Each of the 19 crystals with the half-Heusler structure below was calculated with WC in Quantum ESPRESSO, and the table gives the resulting lattice parameter a and band gap.

| crystal | a (Å) | band gap (eV) |
|---|---|---|
| VCoSi | 5.37 | 0.55 |
| VRuSi | 5.67 | 0.00 |
| LiZnP | 5.69 | 1.15 |
| VIrSi | 5.70 | 0.15 |
| HfCoSi | 5.74 | 0.00 |
| TiCoSb | 5.82 | 1.10 |
| MnNiSb | 5.83 | 0.00 |
| TaFeSb | 5.90 | 0.86 |
| NbFeSb | 5.90 | 0.53 |
| ZrSeO | 5.93 | 0.88 |
| TiCoBi | 5.96 | 0.93 |
| MnCuSb | 5.99 | 0.00 |
| LiMgP | 6.00 | 1.40 |
| ScNiSb | 6.04 | 0.27 |
| LiCdP | 6.05 | 0.58 |
| HfCoBi | 6.13 | 1.00 |
| MnPdSb | 6.14 | 0.00 |
| LuNiSb | 6.18 | 0.22 |
| ScPdSb | 6.30 | 0.29 |

The largest lattice parameter a in the set belongs to ScPdSb at 6.30 Å, the smallest to VCoSi at 5.37 Å. Knowing the band gap of a crystal in this set says little about its lattice parameter a. Averaged over the 3 crystals that contain vanadium, the lattice parameter a is 5.58 Å. Over the rest it is 5.97 Å.